For 9 crystals that contain boron, the volume per atom and density were calculated with PBE, using VASP, and the results are collected in the following table. The mean atomic mass given in the table is not a result of the calculations but follows directly from the formula.

| crystal | volume per atom (Å³) | density (g/cm³) | mean atomic mass (u) |
|---|---|---|---|
| SiB5C (F-43m) | 8.88 | 2.52 | 13 |
| Al3B2N (P4/mmm) | 12.64 | 2.55 | 19 |
| B2C (P-3m1) | 6.26 | 2.97 | 11 |
| BSe (wurtzite) | 16.71 | 4.46 | 45 |
| B4As3N (Pmm2) | 11.79 | 4.96 | 35 |
| ZrB (NiAs type) | 15.38 | 5.51 | 51 |
| BAs2 (CdI2 type) | 15.03 | 5.92 | 54 |
| InB (R-3m) | 15.69 | 6.65 | 63 |
| BBi4N3 (Pm-3m) | 17.20 | 10.72 | 111 |

At the extremes of the table are BBi4N3, whose volume per atom of 17.20 Å³ is the largest volume per atom listed, and B2C, whose volume per atom of 6.26 Å³ is the smallest volume per atom. A higher mean atomic mass is, for the most part, accompanied by a larger volume per atom. BAs2 departs from this trend. Its mean atomic mass is higher than that of BSe (54 u against 45 u), yet its volume per atom is smaller (15.03 Å³ against 16.71 Å³).